This table gives the volume per atom and density of 13 crystals of space group P6_3/mmc. The values are results of calculations with r2SCAN in VASP. The mean atomic mass depends only on the formula. It is therefore not an outcome of the calculations.

| crystal | mean atomic mass (u) | volume per atom (Å³) | density (g/cm³) |
|---|---|---|---|
| TaCo2 | 99.61 | 12.3 | 13.40 |
| MnCoGe | 62.17 | 12.7 | 8.11 |
| Nb2FeCo3 | 69.74 | 13.2 | 8.76 |
| SrHfO3 | 62.82 | 14.4 | 7.25 |
| InCo2 | 77.56 | 14.4 | 8.94 |
| MgAlAu2 | 111.31 | 17.8 | 10.37 |
| ZrAs | 83.07 | 20.5 | 6.73 |
| Mg3Cd | 46.33 | 21.3 | 3.62 |
| TiGe | 60.25 | 21.4 | 4.68 |
| TaPbS2 | 113.07 | 21.9 | 8.56 |
| Mg3Sn | 47.91 | 22.1 | 3.60 |
| Na2SnPb | 92.97 | 30.8 | 5.01 |
| CsMgBr3 | 79.39 | 33.2 | 3.98 |

The density and the volume per atom tend to move in opposite directions. Where the density is higher, the volume per atom is mostly smaller. Compare MgAlAu2 and MnCoGe. The density of MgAlAu2 is higher, at 10.37 g/cm³ against 8.11 g/cm³. Yet its volume per atom is larger: 17.8 Å³ against 12.7 Å³. Density depends on two quantities: mean atomic mass and volume per atom. MgAlAu2 has the larger volume per atom. However, its atoms are heavier on average (111.31 u against 62.17 u). This is why MgAlAu2 is denser than MnCoGe.